# A comparison of density and mean nearest-neighbour distance for crystals of space group I4/mmm

In the following table I have gathered the density and mean nearest-neighbour distance of 10 crystals of space group I4/mmm, which were obtained from PET-MAD-S 1.6 calculations carried out in UPET.

| crystal | density (g/cm³) | mean nearest-neighbour distance (Å) |
|---|---|---|
| BaIr2Bi2 | 11.67 | 2.8817 |
| Nb8Au | 9.59 | 2.8526 |
| SrAu2Ge2 | 9.72 | 2.7465 |
| LaAl4 | 3.90 | 2.7389 |
| Zn2Au | 11.85 | 2.7265 |
| ThCu2Si2 | 8.42 | 2.5434 |
| Cs2AgF4 | 5.15 | 2.4339 |
| ZrTa2C3 | 11.55 | 2.2345 |
| Hf2TiN3 | 11.16 | 2.1779 |
| La2ZnO4 | 7.06 | 2.1467 |

Comparing the mean nearest-neighbour distance with the density, no clear relation between the two can be seen for these crystals. LaAl4 and Zn2Au have nearly the same mean nearest-neighbour distance (2.7389 Å and 2.7265 Å), but their density differs clearly, being 3.90 g/cm³ for LaAl4 and 11.85 g/cm³ for Zn2Au. The mean nearest-neighbour distance ranges from 2.1467 Å for La2ZnO4, which has the smallest mean nearest-neighbour distance, up to 2.8817 Å for BaIr2Bi2, which has the largest mean nearest-neighbour distance.